Table of maximum shift of a host atom, outward shift of the neighbours and defect formation energy for point defects in crystals that contain antimony

Scope: 13 point defects in crystals that contain antimony. Quantities: maximum shift of a host atom, outward shift of the neighbours and defect formation energy. Method: SevenNet-0+D3(BJ), run in SevenNet.

```
crystal	crystal structure	defect	max. shift of a host atom (Å)	mean outward shift of neighbours (Å)	defect formation energy (eV)
SbSI	Pnma	S vacancy, cell of 23 atoms	0.59	-0.2	1.47
Li2TaSbO6	R3	O vacancy (site 2 of 2), cell of 39 atoms	0.85	0.1	4.05
Bi2Sb2Te3Se3	Pm	Te-on-Se antisite (next to 1 Bi and 2 Sb), cell of 30 atoms	0.09	0.1	0.20
BiSbTe3	Cm	Bi vacancy (site 2 of 3), cell of 39 atoms	0.24	-0.1	1.39
Sb4Se3SI4	Pm	Sb vacancy (site 2 of 4), cell of 23 atoms	1.89	-0.4	1.64
SbOF	Pnma	F vacancy, cell of 23 atoms	0.31	-0.3	3.91
Sb2SeSI2	Pmn2_1	S-on-Sb antisite (3-fold site), cell of 24 atoms	0.24	0.0	1.47
InSbTe2Se	R3m	Te-on-In antisite, cell of 35 atoms	0.23	0.1	0.74
Al5Ga3Sb4P4	R3m	Al vacancy (site 3 of 5), cell of 47 atoms	2.04	-0.5	1.86
GaInSb2	P3m1	Sb-on-In antisite, cell of 36 atoms	0.10	0.1	0.72
Bi3SbTe6	R3m	Sb-on-Bi antisite (site 3 of 3), cell of 30 atoms	0.06	0.0	0.26
Bi4Sb2Te5Se	P3m1	Te-on-Bi antisite (site 3 of 4), cell of 36 atoms	0.06	0.0	0.80
Al2SbAs	R3m	As-on-Sb antisite, cell of 28 atoms	0.17	-0.2	-0.75
```

- Crystals with a higher defect formation energy mostly have a larger maximum shift of a host atom as well.
- One exception is the Te-on-Bi antisite in Bi4Sb2Te5Se against the As-on-Sb antisite in Al2SbAs: the Te-on-Bi antisite in Bi4Sb2Te5Se has the higher defect formation energy (0.80 eV against -0.75 eV), yet its maximum shift of a host atom is smaller (0.06 Å against 0.17 Å).
- The defect formation energy ranges from -0.75 eV for the As-on-Sb antisite in Al2SbAs to 4.05 eV for the O vacancy in Li2TaSbO6.

Conventions: neutral defects, atoms exchanged with the pure elements.